The table lists the minimum direct gaps of 19 crystals that contain oxygen, calculated with WC in ABINIT. The structures were not relaxed with the method used here but with PBE. Unlike the other columns, the mean atomic mass is not calculated but taken from the formula.

| crystal | structure | mean atomic mass (u) | minimum direct gap (eV) |
|---|---|---|---|
| YTaNbAlO8 | P2 | 43 | 3.5 |
| YTaO4 | P-4m2 | 56 | 2.8 |
| TiSi2O6 | C2 | 22 | 4.2 |
| HfSnO4 | Pnc2 | 60 | 2.7 |
| Li2HIO | Pnma | 32 | 4.3 |
| CaTiSeO2 | P3m1 | 40 | 1.4 |
| MgZnIn4O8 | F-43m | 48 | 1.4 |
| Ba3ZrTi2O9 | Amm2 | 50 | 2.6 |
| BaSrZrHfO6 | F-43m | 59 | 3.4 |
| LaLuAl2O6 | I-42m | 46 | 3.8 |
| HfSiO4 | Cmmm | 45 | 1.7 |
| SrZrHfPbO6 | R3m | 66 | 3.7 |
| SrZrHfSnO6 | R3m | 57 | 3.4 |
| ZrHf3O8 | Amm2 | 63 | 4.4 |
| LiAuO | Fddd | 73 | 0.7 |
| TiSiO4 | Cmmm | 23 | 1.1 |
| HfSiO4 | P-4m2 | 45 | 2.2 |
| Sr2TiPbO6 | I4/m | 53 | 1.5 |
| MgZnO2 | R3m | 30 | 1.6 |

No clear trend links the mean atomic mass to the minimum direct gap here. For the 5 crystals that contain zirconium, the mean minimum direct gap is 3.5 eV, against 2.4 eV for the rest. The values of minimum direct gap span from 4.4 eV for ZrHf3O8 down to 0.7 eV for LiAuO.